We calculated the Young's modulus and formation energy of 12 crystals that contain tellurium with HSE06, running the calculations in VASP. The table gathers the results.

```
crystal      structure  Young's modulus (GPa)  formation energy (eV/atom)
Mg4Te3S             Cm                  38.80                       -1.12
Mg2TeS              Cm                  42.64                       -1.24
AlCd2AgTe4       I-42m                  42.65                       -0.54
AlCdAgHgTe4        I-4                  43.43                       -0.47
Cd2TeS           I-42d                  44.35                       -0.64
AlAgHg2Te4       I-42m                  44.46                       -0.39
Cd4TeSeS2          I-4                  45.70                       -0.69
AlAgTe2          P-4m2                  46.63                       -0.47
AlAgTe2          I-42d                  47.65                       -0.50
Mg4TeS3             Cm                  48.57                       -1.38
AlCuTe2          I-42d                  66.81                       -0.51
GaBiTeO6          P312                 181.06                       -1.40
```

Scanning the Young's modulus column, you will find the largest value for GaBiTeO6, at 181.06 GPa, and the smallest for Mg4Te3S, at 38.80 GPa. It is worth checking whether formation energy and Young's modulus are related. In this table they show no clear connection.